We calculated the lattice parameter a and lattice parameter b of 10 crystals of space group Fmmm that contain boron. The method was PBE, and the program was VASP 6.6.1. The results fill the table below.

```
crystal      a (Å)  b (Å)
La2Ni2Rh3B4   5.39  10.44
Sm3Fe4Ru4B6   5.27   9.74
Sr2Co5B4      5.21   9.76
La3Ni8B4C2    5.15   9.55
Ca2Fe5B4      5.13   9.51
NbReB         4.84   7.77
FeMoB         4.55   7.49
CoNiB         4.21   7.01
MnFeB         4.20   7.14
FeCoB         4.19   7.03
```

In most cases, the crystal with the larger lattice parameter a also has the larger lattice parameter b. Not every crystal fits. Sm3Fe4Ru4B6 has a larger lattice parameter a than Sr2Co5B4, 5.27 Å against 5.21 Å. Yet its lattice parameter b is smaller, 9.74 Å against 9.76 Å. La2Ni2Rh3B4 has the largest lattice parameter a in the table, at 5.39 Å. FeCoB has the smallest, at 4.19 Å.